A table of point defects in crystals that contain strontium with their change in volume per atom and distance to the site's neighbours

For 7 point defects in crystals that contain strontium, the change in volume per atom and distance to the site's neighbours were calculated with optB88-vdW, using CP2K, and are collected in the table that follows.

| crystal | crystal structure | defect | change in volume (%) | mean distance to neighbours (Å) |
|---|---|---|---|---|
| Sr2RuO4 | I4/mmm | Bi-doped, cell of 35 atoms | 5.3 | 2.226 |
| SrSc2O4 | Cmcm | Bi-doped, cell of 42 atoms | 2.9 | 2.366 |
| SrSnO3 | Pnma | In-doped, cell of 40 atoms | 0.9 | 2.178 |
| SrSnP | P4/nmm | 12.5% Sb | 0.0 | 2.518 |
| SrCuP | P6_3/mmc | 25% Ni | −1.3 | 2.361 |
| Sr2Ca2BiSbO | I4mm | As-doped, cell of 35 atoms | −1.6 | 3.305 |
| SrTiO3 | cubic perovskite | Si-doped, cell of 40 atoms | −2.2 | 1.858 |

Among these crystals, Bi-doped Sr2RuO4 has the largest change in volume per atom and Si-doped SrTiO3 the smallest. In this table, the distance to the site's neighbours and the change in volume per atom show no clear relation to each other.